Crystals of space group R-3m that contain nitrogen and their calculated densities of states near the Fermi level

We calculated the densities of states near the Fermi level of 8 crystals of space group R-3m that contain nitrogen with r2SCAN+rVV10 as implemented in VASP, and the table that follows reports the values obtained. The crystal structures were taken from an earlier relaxation with r2SCAN. Unlike the other columns, the mean atomic mass was not calculated but derived from the formula of each crystal.

```
crystal   mean atomic mass (u)  DOS within 0.2 eV of the Fermi level (states/eV per atom)
Pb2IN                    138.8                                                       0.10
Pb2BrN                   127.1                                                       0.10
Pb2NCl                   116.0                                                       0.09
Hf3N2                    112.7                                                       0.25
Hf5C4N                    95.5                                                       0.14
Hf3Nb2N5                  79.1                                                       0.33
NbMoN2                    54.2                                                       0.67
ZrVN2                     42.5                                                       0.49
```

Crystals with a higher mean atomic mass tend to have a lower density of states near the Fermi level, although the trend is not strict. Not all crystals follow the trend, as Pb2IN and Pb2NCl show. The mean atomic mass is higher for Pb2IN (138.8 u versus 116.0 u), but the density of states near the Fermi level of Pb2IN, 0.10 states/eV per atom, is higher than that of Pb2NCl, 0.09 states/eV per atom. Of all the crystals listed, NbMoN2 shows the highest density of states near the Fermi level (0.67 states/eV per atom) and Pb2NCl the lowest (0.09 states/eV per atom). For the 3 crystals that contain lead, the mean density of states near the Fermi level is 0.10 states/eV per atom, and for all other crystals in the table it is 0.38 states/eV per atom.